We collect here the Poisson's ratio and Debye temperature of 13 crystals that contain niobium. Each value was computed with MACE-MPA-0 using MACE. Calculations of this kind do not show whether all of these crystals can be made. Some of them exist only on paper.

| crystal | Poisson's ratio | elastic Debye temperature (K) |
|---|---|---|
| Nb15Al (Pm-3m) | 0.445 | 195.3 |
| YNbZn2O6 (Cc) | 0.386 | 332.5 |
| NbIrRu2O8 (Imm2) | 0.380 | 429.1 |
| NbCrN2 (R-3m) | 0.364 | 524.4 |
| Ta2NbC3 (Pmc2_1) | 0.362 | 399.3 |
| TiNbCo6 (P-6m2) | 0.330 | 441.8 |
| HfNb2MnP2 (Pmn2_1) | 0.320 | 364.1 |
| TiNbVN3 (C2/m) | 0.306 | 645.3 |
| Nb2CrCN2 (P-3m1) | 0.296 | 600.3 |
| NbZn3 (Cu3Au type) | 0.277 | 448.2 |
| TaNbSb2O10 (P1) | 0.242 | 480.9 |
| NbWSi4 (P4/mmm) | 0.236 | 620.1 |
| Hf3Nb2C5 (R-3m) | 0.232 | 608.4 |

Nb15Al shows the highest Poisson's ratio in the table, with 0.445. Hf3Nb2C5 lies at the other end, with 0.232. The data show a tendency for the Debye temperature and the Poisson's ratio to move in opposite directions. A crystal with a higher Debye temperature mostly has a lower Poisson's ratio. The trend does not hold for NbCrN2 relative to HfNb2MnP2. The Debye temperature is higher for NbCrN2 (524.4 K) than for HfNb2MnP2 (364.1 K). The Poisson's ratio of NbCrN2 (0.364) is nonetheless higher than that of HfNb2MnP2 (0.320).